### Table of longitudinal speed of sound, volume per atom and elastic constant C12 for crystals that contain hafnium

For 11 crystals that contain hafnium, the longitudinal speed of sound, volume per atom and elastic constant C12 below were calculated with PET-OMat-S using UPET. Unlike the other columns, the mean atomic mass comes from the formula alone.

| crystal | longitudinal speed of sound (km/s) | mean atomic mass (u) | volume per atom (Å³) | C12 (GPa) |
|---|---|---|---|---|
| Hf4Ni7Ge6 (Im-3m) | 4.703 | 91.8 | 14.5 | 125.30 |
| Zr2HfC (P6_3/mmc) | 4.774 | 93.2 | 18.5 | 77.47 |
| Zr3HfC4 (Pm-3m) | 7.367 | 62.5 | 12.9 | 105.61 |
| ZrHfInC (P-6m2) | 4.940 | 99.1 | 18.1 | 64.92 |
| HfCrCN (R3m) | 6.384 | 64.1 | 10.6 | 146.13 |
| HfTaAlN3 (P3m1) | 6.095 | 71.4 | 10.4 | 170.52 |
| HfNiGe (half-Heusler) | 4.970 | 103.3 | 16.7 | 86.68 |
| Hf6VSiC4 (P-6m2) | 5.162 | 99.8 | 14.8 | 89.71 |
| HfCo2 (cubic Laves) | 4.665 | 98.8 | 13.5 | 128.08 |
| ZrHf4N5 (R-3m) | 5.888 | 87.5 | 11.8 | 150.16 |
| Hf2NiRu (P4/mmm) | 4.341 | 129.2 | 16.6 | 110.57 |

The elastic constant C12 ranges from 64.92 GPa for ZrHfInC to 170.52 GPa for HfTaAlN3. Volume per atom and elastic constant C12 tend to run opposite ways: a larger volume per atom mostly means a lower elastic constant C12. Hf4Ni7Ge6 is an exception: its volume per atom is larger than that of Zr3HfC4 (14.5 Å³ against 12.9 Å³), yet its elastic constant C12 is higher (125.30 GPa against 105.61 GPa). The 3 crystals that contain nitrogen have a mean elastic constant C12 of 155.60 GPa, the others one of 98.54 GPa.